Here we collect 8 crystals that contain hafnium. For each one the table gives the transverse speed of sound and bulk modulus, calculated with PET-MAD-S 1.6 using UPET.

```
crystal	transverse speed of sound (km/s)	bulk modulus (GPa)
HfSi2Ge2SnN8 (Pm)	2.61	178
HfVSi2 (Pmmm)	2.75	137
MgHfZn4 (F-43m)	1.96	86
HfBeAg2S4 (I-42m)	1.62	66
Hf4C3N (Pm-3m)	3.70	222
Hf3NbN4 (C2/c)	3.22	231
HfSiC2 (Pm)	3.47	175
ZrHf3CN3 (Pmm2)	3.55	218
```

If you compare pairs of crystals, the one with the higher bulk modulus mostly also has the higher transverse speed of sound. Compare Hf3NbN4 with ZrHf3CN3: Hf3NbN4 has a higher bulk modulus (231 GPa versus 218 GPa), and still its transverse speed of sound of 3.22 km/s is lower than the 3.55 km/s of ZrHf3CN3. Averaged over the 3 crystals that contain carbon, the transverse speed of sound is 3.57 km/s, compared with 2.43 km/s for the rest.